Using the unnamed code with r2SCAN, density of states near the Fermi level and maximum atomic spin moment were computed for 9 crystals that contain cadmium, and these values make up the table below. The crystal structures used here had previously been relaxed with PBEsol.

| crystal | structure | DOS within 0.2 eV of the Fermi level (states/eV per atom) | max. spin moment of an atom (μB) |
|---|---|---|---|
| SmCdPd | P-62m | 1.85 | 5.65 |
| MnCdBi2 | P4/nmm | 0.64 | 3.92 |
| GdCd | CsCl type | 0.57 | 7.36 |
| LuVCd | I4mm | 0.52 | 2.74 |
| Cd2Co3Ni3N2 | P-4m2 | 0.47 | 1.39 |
| Cd2Co3Ni3N2 | Pmmm | 0.46 | 1.35 |
| Cd2Co3Ni3N2 | P4mm | 0.45 | 1.30 |
| Cd2MoSiO6 | Fm-3m | 0.30 | 0.97 |
| SrCdRuO4 | I4mm | 0.22 | 1.03 |

If the rows are compared pairwise, the one with the higher density of states near the Fermi level usually also has the larger maximum atomic spin moment. SmCdPd runs against this trend. Its density of states near the Fermi level is higher than that of GdCd (1.85 states/eV per atom against 0.57 states/eV per atom), yet its maximum atomic spin moment is smaller (5.65 μB against 7.36 μB). Reading down the column, SmCdPd has the highest density of states near the Fermi level, 1.85 states/eV per atom, and SrCdRuO4 the lowest, 0.22 states/eV per atom.